### Distance to the site's neighbours and substitution energy of lead-doped crystals

12 lead-doped crystals listed. Their distance to the site's neighbours and substitution energy were calculated with PBEsol, run in VASP.

| crystal | crystal structure | defect | mean distance to neighbours (Å) | substitution energy (eV) |
|---|---|---|---|---|
| LuAl3 | P6_3/mmc | Pb-doped, cell of 24 atoms | 3.0267 | 1.033 |
| Ti3Sb | Pm-3n | Pb-doped, cell of 32 atoms | 2.9301 | 1.206 |
| BiVO4 | I4_1/a | Pb-doped, cell of 24 atoms | 2.4659 | 1.365 |
| Fe3Sn | Fm-3m | Pb-doped, cell of 32 atoms | 2.5996 | 1.457 |
| Al6Ga | R-3m | Pb-doped, cell of 28 atoms | 2.9592 | 1.480 |
| CuInS2 | I-42d | Pb-doped, cell of 32 atoms | 2.7773 | 1.707 |
| GaIn3P4 | P-43m | Pb-doped, cell of 32 atoms | 2.6932 | 1.719 |
| Al5Mo | P6_322 | Pb-doped, cell of 36 atoms | 2.8753 | 2.110 |
| GaInO3 | R32 | Pb-doped, cell of 40 atoms | 2.2680 | 3.139 |
| LiTaO3 | R3c | Pb-doped, cell of 40 atoms | 2.5140 | 4.558 |
| ScBiO3 | R3c | Pb-doped, cell of 30 atoms | 2.3326 | 7.542 |
| ScTaC2 | R-3m | Pb-doped, cell of 28 atoms | 2.3720 | 8.169 |

For substitution energy, Pb-doped ScTaC2 is at the top with 8.169 eV and Pb-doped LuAl3 at the bottom with 1.033 eV. Trend: larger distance to the site's neighbours, lower substitution energy. It holds for most rows, not all. Pb-doped Al5Mo and Pb-doped BiVO4 go against this. Distance to the site's neighbours: 2.8753 Å for Pb-doped Al5Mo, 2.4659 Å for Pb-doped BiVO4. Substitution energy: 2.110 eV for Pb-doped Al5Mo, 1.365 eV for Pb-doped BiVO4. So Pb-doped Al5Mo has the larger distance to the site's neighbours but the higher substitution energy.